The table below lists the volume per atom and formation energy of 13 crystals of three elements, as calculated with WC in Quantum ESPRESSO 7.5.

```
crystal,structure,volume per atom (Å³),formation energy (eV/atom)
CaAl2Si2,P-3m1,20.766,-0.320
TaNbBi2,Imm2,22.491,0.379
TiSiC2,R3m,11.639,-0.108
Ti3AlGe,Pm-3m,19.830,0.247
InAgI2,I4/mcm,31.264,-0.443
Ti3AlN,Pm-3m,13.688,-1.048
La3GaO,Pm-3m,24.162,-1.432
CsK2P,Heusler,32.611,-0.200
ZrSiC2,P6_3mc,13.181,0.003
Si3Ge2Sn,P3m1,23.083,0.080
GaAlP2,P3m1,20.433,-0.491
WMoO6,P4mm,13.952,-2.061
Ti2WSi6,C222,13.677,-0.578
```

Of the crystals listed, CsK2P has the largest volume per atom, 32.611 Å³, and TiSiC2 has the smallest volume per atom, 11.639 Å³. Within this set, the volume per atom cannot be inferred from the formation energy in any clear way. The 4 crystals that contain titanium have a mean volume per atom of 14.708 Å³, against 22.438 Å³ for the rest.